# Crystals of space group R3m: elastic constant C12 and elastic constant C44

Calculations with PET-MAD-S 1.6 in UPET 0.3.1 gave the elastic constant C12 and elastic constant C44 shown here for 10 crystals of space group R3m.

```
crystal     C12 (GPa)  C44 (GPa)
NbMoCN          235.4     100.12
Ti2V2WC5        127.2     194.83
Hf2Ti2C3N       114.8     186.81
SiC             107.7     148.79
CuAgSn           64.5      34.02
Zn3Cd2SeS4       46.0      19.05
Cd2Sn2Se3S       45.0      27.41
GaIn4As5         39.0      23.48
SiGe3Sn          38.9      30.47
AlInSbAs         35.8      21.17
```

A higher elastic constant C44 mostly goes with a higher elastic constant C12 in this set. Against the trend, SiGe3Sn, although its elastic constant C44 (30.47 GPa) is higher than that of Zn3Cd2SeS4 (19.05 GPa), has an elastic constant C12 of 38.9 GPa, which is lower than the 46.0 GPa of Zn3Cd2SeS4.